VASP calculations with PBE give the change in volume per atom and density of states near the Fermi level of the 7 point defects in crystals that contain niobium listed here.

| crystal | crystal structure | defect | change in volume (%) | DOS within 0.4 eV of the Fermi level (states/eV per atom) |
|---|---|---|---|---|
| TaNb3Al12 | Pmmm | 8.33% Ge | -0.105 | 0.2 |
| TaNb2V3N6 | P-6m2 | 5.56% C | 0.279 | 0.3 |
| Ta2Nb2AsP3 | C2 | 8.33% Si | 0.368 | 0.3 |
| NbMoN2 | P6_3/mmc | Hf-doped, cell of 32 atoms | 0.528 | 0.3 |
| TiNbN2 | Pmm2 | Hf-doped, cell of 32 atoms | 0.721 | 0.6 |
| Ti7NbC4 | R3m | 25% Cl | 5.561 | 0.7 |
| TaNb | P4/nmm | 6.25% Hf | 0.491 | 1.4 |

Crystals with a higher density of states near the Fermi level mostly have a larger change in volume per atom as well. An exception is TaNb with 6.25% Hf: its density of states near the Fermi level is higher than that of Hf-doped TiNbN2 (1.4 states/eV per atom against 0.6 states/eV per atom), yet its change in volume per atom is smaller (0.491 % against 0.721 %). Among these crystals, TaNb with 6.25% Hf shows the highest density of states near the Fermi level and TaNb3Al12 with 8.33% Ge the lowest, with 1.4 states/eV per atom and 0.2 states/eV per atom.